# Computed density, density of states near the Fermi level, minimum optical phonon frequency and mean nearest-neighbour distance of crystals of space group Fmmm

The following table holds the density, density of states near the Fermi level, minimum optical phonon frequency and mean nearest-neighbour distance of 8 crystals of space group Fmmm. All values come from calculations with PBEsol in VASP.

\begin{tabular}{lrrrr}
\hline
crystal & density (g/cm³) & DOS within 0.2 eV of the Fermi level (states/eV per atom) & min. optical phonon at Γ (cm⁻¹) & mean nearest-neighbour distance (Å) \\
\hline
NbMo2 & 9.87 & 0.54 & 150.2 & 2.702 \\
W2MoSi6 & 8.74 & 0.08 & 138.4 & 2.591 \\
CoMo2 & 10.30 & 0.58 & 126.9 & 2.529 \\
TaW2 & 18.70 & 0.44 & 119.8 & 2.728 \\
Ta2Mo & 15.07 & 0.86 & 103.5 & 2.711 \\
Ta2W & 17.87 & 0.92 & 102.5 & 2.753 \\
ReW2 & 19.96 & 0.76 & 97.0 & 2.699 \\
AgRe2 & 17.16 & 0.62 & -63.7 & 2.612 \\
\hline
\end{tabular}

In most cases a higher density comes with a lower minimum optical phonon frequency. TaW2 departs from this tendency. Its density is higher than that of AgRe2 (18.70 g/cm³ against 17.16 g/cm³), but its minimum optical phonon frequency is higher (119.8 cm⁻¹ against −63.7 cm⁻¹). The 4 crystals that contain molybdenum have a mean minimum optical phonon frequency of 129.8 cm⁻¹, and the others have one of 63.9 cm⁻¹. NbMo2 gives the highest minimum optical phonon frequency, 150.2 cm⁻¹. At the other end, AgRe2 gives −63.7 cm⁻¹. A negative value in the frequency column marks an imaginary mode. Where such a mode appears, the structure does not remain stable in this form.